### Comparing mean nearest-neighbour distance and effective electron mass in crystals of space group Cm

The table below collects the mean nearest-neighbour distance and effective electron mass for 17 crystals of space group Cm, computed with PBEsol in GPAW. The mean atomic mass column isn't a calculated result, since it simply follows from the formula.

| crystal | mean atomic mass (u) | mean nearest-neighbour distance (Å) | electron mass (mₑ) |
|---|---|---|---|
| TaNbAl2O8 | 38 | 1.84 | 1.415 |
| Cs4Si2AsP3 | 76 | 2.77 | 0.557 |
| NaPTeH2O3 | 29 | 1.53 | 0.516 |
| Y2HfGeO7 | 49 | 1.92 | 0.483 |
| Pb4TeS3 | 132 | 2.83 | 0.444 |
| Mg5PbSe3S3 | 55 | 2.50 | 0.340 |
| Al5Sb2As2P | 56 | 2.47 | 0.334 |
| MgZnGe2O6 | 33 | 1.82 | 0.297 |
| AlSbP2 | 53 | 2.41 | 0.252 |
| CdHgSn2Te4 | 133 | 2.83 | 0.190 |
| MnCd2Te3 | 110 | 2.73 | 0.140 |
| Zn3Cd3SeS5 | 64 | 2.38 | 0.128 |
| Zn5HgTe6 | 108 | 2.63 | 0.066 |
| Zn3CdHgTe5 | 115 | 2.66 | 0.052 |
| AlGa2As3 | 65 | 2.46 | 0.050 |
| Ga3AlAs4 | 67 | 2.46 | 0.049 |
| Al2GaIn2Sb5 | 96 | 2.69 | 0.030 |

Most of the time, the crystal with the larger mean nearest-neighbour distance is also the one with the higher mean atomic mass. Not every pair fits. With 2.77 Å, Cs4Si2AsP3 has a larger mean nearest-neighbour distance than Zn3CdHgTe5 (2.66 Å), and still its mean atomic mass of 76 u is lower than that of Zn3CdHgTe5, 115 u.